**Crystals that contain titanium, calculated maximum atomic spin moment and formation energy**

The maximum atomic spin moment and formation energy below were calculated for 6 crystals that contain titanium with SCAN, using VASP.

```
crystal            max. spin moment of an atom (μB)  formation energy (eV/atom)
SrEuTi2O6 (Fm-3m)                              6.52                      -3.526
LaTiAl2O6 (P-3m1)                              0.90                      -3.225
Ti3VN4 (Pm-3m)                                 1.75                      -1.817
HfTiCrN3 (I4mm)                                2.43                      -1.627
TiVP2 (Imm2)                                   0.63                      -0.961
TiAl (WC type)                                 0.53                      -0.296
```

The maximum atomic spin moment is largest for SrEuTi2O6, at 6.52 μB, and smallest for TiAl, at 0.53 μB. The formation energy is mostly lower where the maximum atomic spin moment is larger. HfTiCrN3 and LaTiAl2O6 break the pattern. The maximum atomic spin moment of HfTiCrN3 is larger (2.43 μB against 0.90 μB), but its formation energy is higher (-1.627 eV/atom against -3.225 eV/atom).